The following table gives the calculated density and mean nearest-neighbour distance of 8 crystals that contain germanium. The calculations were carried out with PET-OMAD-S in UPET 0.3.1.

| crystal | structure | density (g/cm³) | mean nearest-neighbour distance (Å) |
|---|---|---|---|
| Ge3N4 | P6_3/m | 5.3 | 1.84 |
| ZrGeO4 | I4_1/a | 6.1 | 1.84 |
| Si5GeC6 | P3m1 | 3.7 | 1.89 |
| NiSiGe | half-Heusler | 6.3 | 2.39 |
| Pt2SiGe | P2_1/m | 13.1 | 2.44 |
| CdGeAs2 | Cm | 5.4 | 2.47 |
| ScAuGe | P6_3mc | 9.6 | 2.66 |
| Au3Ge | Fm-3m | 15.8 | 2.83 |

Of all entries, the density of Au3Ge is the highest, with 15.8 g/cm³. The density of Si5GeC6 is the lowest, with 3.7 g/cm³. A tendency is seen for the mean nearest-neighbour distance to increase with the density: crystals with a higher density mostly show a larger mean nearest-neighbour distance. The tendency does not hold for NiSiGe and CdGeAs2. Here NiSiGe has the higher density (6.3 g/cm³, against 5.4 g/cm³ for CdGeAs2), but its mean nearest-neighbour distance, 2.39 Å, is smaller than the 2.47 Å found for CdGeAs2.